This table collects calculated distance to the site's neighbours and maximum atomic spin moment for 8 point defects in crystals that contain oxygen. The calculations were carried out in VASP with PBEsol.

| crystal | crystal structure | defect | mean distance to neighbours (Å) | max. spin moment of an atom (μB) |
|---|---|---|---|---|
| HfSiO4 | F-43m | Ga-doped, cell of 24 atoms | 1.81 | 0.102 |
| BaHf2PbO6 | Pmm2 | 8.33% N | 2.15 | 0.441 |
| ScTaO4 | Pc | 6.25% N | 2.19 | 0.456 |
| BeO | P4_2/mnm | 6.25% N | 1.70 | 0.488 |
| Ba3Ti2SnO9 | Cmm2 | 11.1% N | 2.05 | 0.508 |
| Sn3PbO4 | – | Cu-doped, sheet, cell of 32 atoms | 1.93 | 0.539 |
| Li2CoNiO4 | Imma | Cd-doped, cell of 32 atoms | 2.21 | 0.579 |
| Ni2SiO4 | spinel | 12.5% Ga | 1.87 | 1.545 |

The distance to the site's neighbours is largest for Cd-doped Li2CoNiO4, at 2.21 Å, and smallest for BeO with 6.25% N, at 1.70 Å. Knowing the distance to the site's neighbours of a crystal in this table does not say much about its maximum atomic spin moment.